# Computed maximum atomic spin moment and formation energy of crystals that contain oxygen

The following table collects the calculated maximum atomic spin moment and formation energy of 9 crystals that contain oxygen. The calculations were carried out in VASP at the PBE+U level.

```
crystal            max. spin moment of an atom (μB)  formation energy (eV/atom)
YMn4Pd3O12 (Im-3)                              3.75                      -1.787
CaCo2Sb2O7 (C2)                                2.92                      -1.804
Mn2InAsO6 (Cmcm)                               4.61                      -1.809
NaV7O12 (R-3)                                  2.56                      -2.383
Na2Cr2Al2O7 (Cc)                               2.95                      -2.453
Sr3V2IrO9 (C2/c)                               0.96                      -2.613
BaNi2Si2O7 (Cmcm)                              1.80                      -2.626
Mg4MnO5 (P3m1)                                 4.57                      -2.779
Gd3VPbO8 (Cmcm)                                6.84                      -3.164
```

With respect to the formation energy, the extremes are YMn4Pd3O12 at -1.787 eV/atom and Gd3VPbO8 at -3.164 eV/atom. For the crystals in the table, the maximum atomic spin moment does not follow the formation energy in any evident way. A mean formation energy of -2.720 eV/atom is found for the 3 crystals that contain vanadium, and one of -2.210 eV/atom for the rest.